We calculated the minimum direct gaps of 8 crystals of space group R-3 with PBE+D3(BJ), using CP2K. The results are collected in the table. Structure relaxation had been done in advance, with PBEsol. Unlike the other columns, the mean atomic mass followed directly from the formula.

```json
[
  {"crystal": "CdSnO3", "mean atomic mass (u)": 55.82, "minimum direct gap (eV)": 1.240},
  {"crystal": "ZnSnO3", "mean atomic mass (u)": 46.42, "minimum direct gap (eV)": 1.558},
  {"crystal": "GaInO3", "mean atomic mass (u)": 46.51, "minimum direct gap (eV)": 1.939},
  {"crystal": "MgSnO3", "mean atomic mass (u)": 38.20, "minimum direct gap (eV)": 2.919},
  {"crystal": "BaSnO3", "mean atomic mass (u)": 60.81, "minimum direct gap (eV)": 3.142},
  {"crystal": "AlBiO3", "mean atomic mass (u)": 56.79, "minimum direct gap (eV)": 3.279},
  {"crystal": "SrSnO3", "mean atomic mass (u)": 50.87, "minimum direct gap (eV)": 3.326},
  {"crystal": "MgSiO3", "mean atomic mass (u)": 20.08, "minimum direct gap (eV)": 6.144}
]
```

The largest minimum direct gap in the table was found for MgSiO3, at 6.144 eV. The smallest minimum direct gap was that of CdSnO3, at 1.240 eV. No clear trend linked the mean atomic mass to the minimum direct gap in this set of crystals. The mean minimum direct gap was 2.437 eV among the 5 crystals that contain tin and 3.787 eV among the rest.